The following table reports calculated volume per atom, formation energy and density for 10 crystals that contain lead, obtained with PBE in VASP.

| crystal | structure | volume per atom (Å³) | formation energy (eV/atom) | density (g/cm³) |
|---|---|---|---|---|
| Pb2TeSe | Pm | 32.9 | -0.48 | 7.846 |
| Pb3TeSe2 | C2/c | 31.8 | -0.50 | 7.886 |
| Si3Pb5C2 | Cm | 24.3 | 0.46 | 7.822 |
| NaPb2IO6 | Fm-3m | 14.2 | -0.95 | 7.741 |
| Ba3Ti4PbO12 | I4mm | 13.7 | -2.91 | 6.088 |
| CaTi2PbO6 | P4/mmm | 12.1 | -2.70 | 6.018 |
| CaTiRuPbO6 | I-4 | 12.1 | -2.05 | 6.757 |
| TiCrPb2O6 | P4/mmm | 12.1 | -1.91 | 8.382 |
| SiGePb2O8 | C2/m | 11.7 | -1.34 | 7.583 |
| WSi2PbO8 | Pmmm | 10.9 | -1.64 | 7.284 |

With a formation energy of 0.46 eV/atom, Si3Pb5C2 stands at the upper end of the range, while Ba3Ti4PbO12, at -2.91 eV/atom, marks the lower end. A higher formation energy is, for most of the crystals, accompanied by a higher density. This trend is not without exceptions. Si3Pb5C2 has a higher formation energy than TiCrPb2O6 (0.46 eV/atom against -1.91 eV/atom), yet its density is lower (7.822 g/cm³ against 8.382 g/cm³).